The formation energy, volume per atom, density of states near the Fermi level and band gap of crystals of space group I-4m2

The table below lists the formation energy, volume per atom, density of states near the Fermi level and band gap of 8 crystals of space group I-4m2, all calculated with MS2 in VASP.

| crystal | formation energy (eV/atom) | volume per atom (Å³) | DOS within 0.2 eV of the Fermi level (states/eV per atom) | band gap (eV) |
|---|---|---|---|---|
| AlSb2As3 | 0.0984 | 27.707 | 0.3 | 0.00 |
| Ge4Sn | 0.0376 | 25.202 | 0.0 | 0.00 |
| ZrPtRuSi2 | -0.8194 | 15.382 | 0.4 | 0.00 |
| HfPtRuSi2 | -0.7188 | 15.177 | 0.3 | 0.00 |
| NbWO4 | -2.1485 | 11.322 | 0.2 | 0.00 |
| TaWO4 | -2.2506 | 11.176 | 0.2 | 0.00 |
| TiWO4 | -2.4713 | 10.918 | 0.3 | 0.00 |
| VWO4 | -2.1603 | 10.283 | 0.3 | 0.00 |

As a rule, though not without exceptions, the crystals whose formation energy is higher are also those whose volume per atom is larger. Not every pair follows this rule. With -0.7188 eV/atom against -0.8194 eV/atom, HfPtRuSi2 has a higher formation energy than ZrPtRuSi2, but its volume per atom is smaller: 15.177 Å³ compared with 15.382 Å³. No simple trend appears in the series VWO4 10.283 Å³, NbWO4 11.322 Å³, TaWO4 11.176 Å³. A single element moves down its group, yet the volume per atom goes up at some steps and down at others.